For 14 crystals of three elements, the table lists the mean nearest-neighbour distance and density as computed with optB88-vdW. I ran all calculations in VASP 6.6.1.

```
crystal,structure,mean nearest-neighbour distance (Å),density (g/cm³)
Hf3W4Si5,Cm,2.544,11.6
ZrHf2C3,P-3m1,2.330,10.5
LuRu2Si2,I4/mmm,2.527,8.8
ZrGaNi,P-62m,2.586,7.7
Pb2TeS,P4/mmm,3.154,7.6
LaRu2Si2,I4/mmm,2.572,7.3
AlCuAg,P3m1,2.629,7.2
LaCo2B2,I4/mmm,2.206,7.0
CdPbI4,P4/mmm,3.338,5.9
Cs2PtF6,P-3m1,2.226,5.8
AlCuTe2,I-42d,2.616,5.1
As4PI,P4mm,2.539,5.1
KCdF3,cubic perovskite,2.395,4.0
CaB2C2,I4/mcm,1.765,2.7
```

Of all entries, CdPbI4 has the largest mean nearest-neighbour distance (3.338 Å) and CaB2C2 the smallest (1.765 Å). Within this table, the density and the mean nearest-neighbour distance appear to be unrelated. Although the density of CdPbI4 (5.9 g/cm³) is close to that of Cs2PtF6 (5.8 g/cm³), their mean nearest-neighbour distances differ markedly, at 3.338 Å and 2.226 Å.